For 9 crystals of four elements, the mean nearest-neighbour distance, density and formation energy given below were calculated with PBE using ABINIT.

| crystal | mean nearest-neighbour distance (Å) | density (g/cm³) | formation energy (eV/atom) |
|---|---|---|---|
| AlGaInP3 (P3m1) | 2.41 | 3.72 | -0.403 |
| VInSi2O8 (I-4m2) | 1.71 | 4.65 | -2.093 |
| CdMoSnO6 (P312) | 2.00 | 5.88 | -1.528 |
| BaZr2SnO6 (Amm2) | 2.15 | 5.90 | -2.825 |
| Na2ZrMoO6 (R3) | 2.04 | 4.36 | -2.360 |
| HfAlWC (R3m) | 2.33 | 11.09 | -0.326 |
| Zr2HfSiO8 (Cmm2) | 1.94 | 6.16 | -3.093 |
| Cs6S2ICl (P-6m2) | 3.46 | 3.13 | -1.233 |
| BaAl2B2O7 (R32) | 1.57 | 2.96 | -2.829 |

The formation energy ranges from -3.093 eV/atom for Zr2HfSiO8 to -0.326 eV/atom for HfAlWC. A higher formation energy tends to go with a larger mean nearest-neighbour distance in this table. For VInSi2O8 and BaZr2SnO6, the formation energy is -2.093 eV/atom and -2.825 eV/atom, and the mean nearest-neighbour distance is 1.71 Å and 2.15 Å. Here the crystal with the higher formation energy has the smaller mean nearest-neighbour distance, against the tendency. Averaged over the 6 crystals that contain oxygen, the formation energy is -2.455 eV/atom. For the remaining crystals the mean is -0.654 eV/atom.